## Basal-plane lattice thermal conductivity at 300 K and elastic constant C11 of crystals that contain indium

For 7 crystals that contain indium, the basal-plane lattice thermal conductivity at 300 K and elastic constant C11 listed here come from calculations with PET-OMat-S+D3(BJ), carried out in UPET.

| crystal | basal-plane lattice thermal conductivity at 300 K (W/(m K)) | C11 (GPa) |
|---|---|---|
| AlGaIn2As4 (P-4m2) | 16.96 | 109 |
| ScInN2 (P3m1) | 67.26 | 216 |
| Ga4In3As7 (R3m) | 12.56 | 103 |
| YInN2 (P-4m2) | 47.33 | 181 |
| Ga5InP6 (P3m1) | 47.51 | 137 |
| InN (wurtzite) | 107.10 | 211 |
| Ga4In3Sb7 (R3m) | 6.64 | 75 |

- Of all the crystals listed, InN has the highest basal-plane lattice thermal conductivity at 300 K, namely 107.10 W/(m K), and Ga4In3Sb7 the lowest, namely 6.64 W/(m K).
- Broadly speaking, a higher elastic constant C11 goes hand in hand with a higher basal-plane lattice thermal conductivity at 300 K in this table.
- ScInN2 and InN go against the tendency: ScInN2 has the higher elastic constant C11 of the two (216 GPa against 211 GPa), while its basal-plane lattice thermal conductivity at 300 K is lower (67.26 W/(m K) against 107.10 W/(m K)).